### Table of band gaps for crystals of space group P6_3/mmc that contain oxygen

VASP 6.6.1 was used with G0W0@PBE to calculate band gaps. The calculations cover 10 crystals of space group P6_3/mmc that contain oxygen. The table below gives the results. PBEsol was used for an earlier relaxation of the crystal structures. The chemical formula alone gives the mean atomic mass. It is listed for reference, not as a calculated result.

```
crystal  band gap (eV)  mean atomic mass (u)
LiO              5.315                 11.47
YCuO2            3.716                 46.11
GaInO3           2.895                 46.51
InAgO2           1.496                 63.67
LaScO3           5.091                 46.37
TiO2             5.622                 26.62
CoAgO2           0.784                 49.70
GaAgO2           1.891                 52.40
ScAuO2           2.838                 68.48
AlAgO2           2.771                 41.71
```

For TiO2, the band gap is 5.622 eV. No other crystal in the table reaches this value. At the other end, CoAgO2 has the smallest band gap, 0.784 eV. As a rule, the band gap is smaller in crystals whose mean atomic mass is higher. Compare ScAuO2 with CoAgO2. The mean atomic mass is 68.48 u for ScAuO2 and 49.70 u for CoAgO2, so it is higher for ScAuO2. The band gap is 2.838 eV for ScAuO2 and 0.784 eV for CoAgO2, which is larger for ScAuO2. The series AlAgO2 2.771 eV, GaAgO2 1.891 eV, InAgO2 1.496 eV replaces one element by the next one down its group. Each step lowers the band gap. Of the crystals in the table, 4 contain silver. Their mean band gap is 1.736 eV. For the rest the mean is 4.246 eV. The mean atomic mass is almost equal for GaInO3 (46.51 u) and LaScO3 (46.37 u). The band gap, however, is 2.895 eV for the first and 5.091 eV for the second.